Elastic constant C12, volume per atom and formation energy of crystals of space group P-3m1

Each row of the table is one of 17 crystals of space group P-3m1, and the columns give the elastic constant C12, volume per atom and formation energy. These values were obtained by calculation with MACE-MPA-0 in MACE 0.3.16.

| crystal | C12 (GPa) | volume per atom (Å³) | formation energy (eV/atom) |
|---|---|---|---|
| RbAu3Se2 | 8.92 | 31.7 | -0.454 |
| GdMn2Sb2 | 28.10 | 24.5 | -0.253 |
| MnCdTe2 | 40.70 | 27.1 | -0.217 |
| Ba3Ta2SnO9 | 74.35 | 16.1 | -2.845 |
| Ba2SrHf3O9 | 94.27 | 14.6 | -3.524 |
| PdPtTe2 | 99.64 | 22.5 | -0.324 |
| Sc5InN6 | 100.37 | 11.8 | -1.576 |
| CuPtS2 | 109.57 | 16.0 | -0.063 |
| Sc5AlN6 | 112.53 | 11.0 | -1.813 |
| MnFe2Ni9 | 139.38 | 11.2 | -0.103 |
| NiPd | 145.60 | 13.4 | 0.079 |
| RuMo2Si6 | 148.48 | 14.9 | -0.130 |
| HfNbC2 | 149.30 | 12.5 | -0.328 |
| Sc2O3 | 149.61 | 11.3 | -3.579 |
| Zr2VN3 | 151.52 | 11.1 | -1.450 |
| TaW2MoN4 | 337.21 | 10.2 | -0.434 |
| Mg2CuO3 | 516.64 | 9.7 | -2.010 |

In this table, volume per atom and elastic constant C12 tend to pull against each other, with a larger volume per atom in most cases pairing with a lower elastic constant C12. Not every pair follows this rule. RuMo2Si6 has a larger volume per atom than Sc5InN6 (14.9 Å³ against 11.8 Å³), yet its elastic constant C12 is higher: 148.48 GPa against 100.37 GPa. The highest elastic constant C12 belongs to Mg2CuO3 (516.64 GPa), the lowest to RbAu3Se2 (8.92 GPa).